**Calculation results for crystals of three elements, minimum direct gap, effective hole mass and effective electron mass**

The table covers 12 crystals of three elements. Its columns give the minimum direct gap, effective hole mass and effective electron mass. Every value comes from a calculation with LDA in VASP. All structures had first been relaxed with r2SCAN.

```
crystal                minimum direct gap (eV)  hole mass (mₑ)  electron mass (mₑ)
ScInO3 (R-3)                               3.3            1.81                0.43
SrMgC4 (Cmmm)                              2.6            1.32                0.50
Rb3SiH7 (P4/mbm)                           2.7            1.29                0.70
ThTi2O6 (C2/m)                             3.2            1.26                1.72
ZrCoBi (half-Heusler)                      1.7            1.21                1.63
TiRuO3 (R3c)                               0.4            0.88                1.31
Si2GeN4 (R3m)                              2.6            0.87                0.37
Sc4InN5 (Immm)                             0.7            0.46                0.29
Mg8Te7Se (Pmm2)                            2.0            0.41                0.18
InAlN2 (Cm)                                1.2            0.40                0.17
AlIn4P5 (R3m)                              0.7            0.15                0.06
ZnCd7Se8 (P3m1)                            0.4            0.13                0.04
```

In effective hole mass, ScInO3 leads the table with 1.81 mₑ. ZnCd7Se8 comes last with 0.13 mₑ. Crystals with a larger effective electron mass mostly have a larger effective hole mass as well. ZrCoBi and ScInO3 break the tendency. With 1.63 mₑ, the effective electron mass of ZrCoBi is larger than the 0.43 mₑ of ScInO3. Its effective hole mass, 1.21 mₑ, is smaller than the 1.81 mₑ of ScInO3. The mean effective hole mass is 1.32 mₑ for the 3 crystals that contain oxygen. It is 0.69 mₑ for the remaining ones.